## Work function, mean nearest-neighbour distance and density of states near the Fermi level for a set of films with (0001) faces

We have now completed PBE calculations in SIESTA for 8 films with (0001) faces, and the table below gives the resulting work function, mean nearest-neighbour distance and density of states near the Fermi level for each of them.

| crystal | crystal structure | film | work function (eV) | mean nearest-neighbour distance (Å) | DOS within 0.2 eV of the Fermi level (states/eV per atom) |
|---|---|---|---|---|---|
| Lu(0001) | hcp | 8.2 Å | 2.653 | 3.35 | 1.882 |
| Zr3Hf(0001) | P6_3/mmc | 10.2 Å | 3.652 | 3.05 | 1.520 |
| Al(0001) | P6_3/mmc | 7.1 Å | 3.684 | 2.83 | 0.367 |
| Mg3Au(0001) | P6_3/mmc | 8.5 Å | 2.667 | 2.80 | 0.408 |
| Ti(0001) | – | 9 Å, Ti at the surface | 3.791 | 2.75 | 1.741 |
| Rh3W(0001) | P6_3/mmc | 8.7 Å | 4.998 | 2.60 | 1.194 |
| Cu(0001) | hcp | 12.3 Å | 4.679 | 2.55 | 0.336 |
| Ni3S2(0001) | R32 | 7.0 Å | 4.994 | 2.23 | 1.175 |

- The mean nearest-neighbour distance ranges from 2.23 Å for Ni3S2(0001) up to 3.35 Å for Lu(0001).
- Looking across the table, the mean nearest-neighbour distance and the work function mostly move in opposite directions, so that a larger mean nearest-neighbour distance usually comes with a smaller work function.
- The comparison between Zr3Hf(0001) and Mg3Au(0001) runs the other way. Although the mean nearest-neighbour distance of Zr3Hf(0001) is larger, at 3.05 Å against 2.80 Å, its work function is larger, at 3.652 eV against 2.667 eV.
- The work function of Al(0001) and of Mg3Au(0001) differs clearly (3.684 eV and 2.667 eV) even though their mean nearest-neighbour distance is nearly identical (2.83 Å and 2.80 Å).